The band gaps below were calculated for 10 crystals that contain sulfur with r2SCAN, using Quantum ESPRESSO 7.5. The structures used here were relaxed with PBEsol in advance. Mean atomic mass comes from the formula, not from the calculations.

\begin{tabular}{lrrr}
\hline
crystal & structure & mean atomic mass (u) & band gap (eV) \\
\hline
La2SO2 & P-3m1 & 68 & 3.42 \\
Li4SO & P4/mmm & 13 & 3.26 \\
Rb2S & Pnma & 68 & 2.59 \\
Ba3La2S6 & I4/mmm & 80 & 2.58 \\
TiS2 & I-42d & 37 & 1.68 \\
ZrSO & P-4m2 & 46 & 1.64 \\
Zr3TiS8 & I-42m & 48 & 0.92 \\
ZnS & rock salt & 49 & 0.21 \\
ScS & rock salt & 39 & 0.00 \\
YTiS3 & cubic perovskite & 47 & 0.00 \\
\hline
\end{tabular}

For the 3 crystals that contain oxygen, the mean band gap comes to 2.77 eV. The remaining crystals give 1.14 eV. Mean atomic mass and band gap are not clearly related in these data.